# Calculated density and volume per atom for crystals that contain titanium

The table below gives the density and volume per atom of 7 crystals that contain titanium, calculated with SCAN in VASP 6.6.1. Do not confuse the mean atomic mass with the calculated values. It is taken from the formula.

| crystal | structure | density (g/cm³) | volume per atom (Å³) | mean atomic mass (u) |
|---|---|---|---|---|
| TiNb5N6 | Cmmm | 7.7 | 10.76 | 49.70 |
| TiSi | P4/nmm | 4.2 | 14.95 | 37.98 |
| SrTiO3 | Amm2 | 5.1 | 11.95 | 36.70 |
| TiAl5Co | P4/mmm | 3.8 | 14.92 | 34.53 |
| TiVN2 | P4/mmm | 5.8 | 9.03 | 31.71 |
| TiN | P6_3/mmc | 4.6 | 11.15 | 30.94 |
| TiN | rock salt | 5.4 | 9.49 | 30.94 |

If we sort the table by volume per atom, TiSi comes out on top with 14.95 Å³ and TiVN2 at the bottom with 9.03 Å³. A higher density usually goes with a smaller volume per atom in this table. This is a tendency, and it has exceptions. A counterexample is TiNb5N6, which has a higher density than TiVN2 (7.7 g/cm³ against 5.8 g/cm³) and still a volume per atom that is larger (10.76 Å³ against 9.03 Å³). Why is TiNb5N6 denser than TiVN2 when its volume per atom is larger? Its atoms are heavier on average (49.70 u against 31.71 u). With density given by mean atomic mass over volume per atom, this difference in mass decides the comparison. If we split the table, the 4 crystals that contain nitrogen average 10.11 Å³ in volume per atom, and the rest average 13.94 Å³.